### Computed volume per atom and formation energy for a set of crystals of space group P-3m1

The following data cover 19 crystals of space group P-3m1. For each crystal they give the volume per atom and formation energy, calculated with LDA in SIESTA 5.4.2.

```json
[
  {"crystal": "Al5Cu", "volume per atom (Å³)": 14.8, "formation energy (eV/atom)": -0.002},
  {"crystal": "CaLi2SiO4", "volume per atom (Å³)": 10.6, "formation energy (eV/atom)": -2.555},
  {"crystal": "Al3Cu2", "volume per atom (Å³)": 14.2, "formation energy (eV/atom)": -0.164},
  {"crystal": "YGa5N6", "volume per atom (Å³)": 10.1, "formation energy (eV/atom)": -0.737},
  {"crystal": "BaAg2S2", "volume per atom (Å³)": 22.2, "formation energy (eV/atom)": -1.068},
  {"crystal": "Li2CdAg3", "volume per atom (Å³)": 15.4, "formation energy (eV/atom)": -0.216},
  {"crystal": "YAl5N6", "volume per atom (Å³)": 9.1, "formation energy (eV/atom)": -1.744},
  {"crystal": "Co5CuSn6", "volume per atom (Å³)": 16.3, "formation energy (eV/atom)": -0.015},
  {"crystal": "Pt2TeSe3", "volume per atom (Å³)": 20.9, "formation energy (eV/atom)": -0.295},
  {"crystal": "Ga4GeTe7", "volume per atom (Å³)": 25.7, "formation energy (eV/atom)": -0.169},
  {"crystal": "Ba3CaRu2Se9", "volume per atom (Å³)": 25.8, "formation energy (eV/atom)": -1.025},
  {"crystal": "HfMoN2", "volume per atom (Å³)": 10.5, "formation energy (eV/atom)": -1.525},
  {"crystal": "Zr3HfSe8", "volume per atom (Å³)": 23.6, "formation energy (eV/atom)": -1.400},
  {"crystal": "GeSn3Se8", "volume per atom (Å³)": 24.1, "formation energy (eV/atom)": -0.301},
  {"crystal": "Ge2Sb2O5", "volume per atom (Å³)": 14.0, "formation energy (eV/atom)": -1.049},
  {"crystal": "TaAl5", "volume per atom (Å³)": 16.1, "formation energy (eV/atom)": -0.008},
  {"crystal": "Al2Ge2S5", "volume per atom (Å³)": 18.3, "formation energy (eV/atom)": -0.831},
  {"crystal": "Mg2In2Te2S3", "volume per atom (Å³)": 25.3, "formation energy (eV/atom)": -0.895},
  {"crystal": "Ga2Sn2Te5", "volume per atom (Å³)": 27.9, "formation energy (eV/atom)": -0.212}
]
```

The formation energy varies without a clear dependence on the volume per atom.

Volumes from LDA tend to fall a little short of measured values. As a result, the calculated densities are slightly high.